For 15 films with (11-20) faces, the ionisation energy, band gap and electron affinity below were calculated with HSE06 using VASP 6.6.1.

```
crystal          crystal structure    film  ionisation energy (eV)  band gap (eV)  electron affinity (eV)
GaSiO3(11-20)                P-31m   7.0 Å                    8.13           4.68                    3.45
CsIBr2(11-20)                 R-3m   9.6 Å                    6.58           2.86                    3.72
GaBiTeO6(11-20)               P312  10.4 Å                    7.86           3.53                    4.32
MgZn2P2(11-20)               P-3m1   9.8 Å                    4.96           1.28                    3.68
CaSnO3(11-20)                  R-3  11.0 Å                    7.29           3.97                    3.32
BaNiF6(11-20)                 R-3m   7.3 Å                   10.58           4.09                    6.49
Mg3N2(11-20)                  R-3c  10.8 Å                    3.29           1.36                    1.93
SrGeTeO6(11-20)               P312  10.2 Å                    7.95           3.66                    4.29
ZnAlPS(11-20)                  R3m   5.7 Å                    6.16           1.98                    4.18
AlBN2(11-20)                   R3m   8.5 Å                    5.78           3.77                    2.01
KZnP(11-20)               P6_3/mmc   6.1 Å                    4.33           1.78                    2.55
ScInS2(11-20)             P6_3/mmc   9.2 Å                    4.47           1.80                    2.67
MgTe(11-20)              NiAs type  10.5 Å                    5.83           1.80                    4.03
BaMg2As2(11-20)              P-3m1   6.7 Å                    4.17           1.28                    2.89
Ge2TeSe(11-20)                 R3m   4.1 Å                    5.28           1.41                    3.87
```

The largest electron affinity belongs to BaNiF6(11-20) (6.49 eV), the smallest electron affinity to Mg3N2(11-20) (1.93 eV). Electron affinity and ionisation energy tend to rise together: a larger electron affinity mostly means a higher ionisation energy. ZnAlPS(11-20) is an exception: its electron affinity is larger than that of GaSiO3(11-20) (4.18 eV against 3.45 eV), yet its ionisation energy is lower (6.16 eV against 8.13 eV). Another exception concerns Ge2TeSe(11-20), whose electron affinity of 3.87 eV is larger than the 3.32 eV of CaSnO3(11-20), but whose ionisation energy of 5.28 eV is lower than the 7.29 eV of CaSnO3(11-20).